Results for crystals of space group C2/m: minimum direct gaps

The following table holds calculated minimum direct gaps for 10 crystals of space group C2/m. The calculations used rSCAN and were run in VASP 6.6.1. The crystal structures had been relaxed beforehand with r2SCAN. Unlike the other columns, the mean atomic mass is taken from the formula, not from the calculations.

\begin{tabular}{lrr}
\hline
crystal & minimum direct gap (eV) & mean atomic mass (u) \\
\hline
GeSn4PbTe6 & 0.3 & 126.7 \\
KHgSe & 1.0 & 106.2 \\
TaNO & 2.8 & 70.3 \\
In4GeO8 & 1.9 & 50.8 \\
Sr2Nb2O7 & 4.7 & 43.0 \\
LiCu7O4 & 1.1 & 43.0 \\
ScGaO3 & 4.6 & 32.5 \\
V2Zn2O7 & 2.5 & 31.3 \\
Sc4GeO8 & 4.1 & 29.3 \\
Al4GeO8 & 4.8 & 23.7 \\
\hline
\end{tabular}

No crystal here exceeds Al4GeO8 in minimum direct gap, and none falls below GeSn4PbTe6. On the whole, a higher mean atomic mass goes with a smaller minimum direct gap. TaNO and LiCu7O4 depart from this pattern. The mean atomic mass is higher for TaNO (70.3 u) than for LiCu7O4 (43.0 u), yet the minimum direct gap of TaNO, at 2.8 eV, is larger than the 1.1 eV found for LiCu7O4.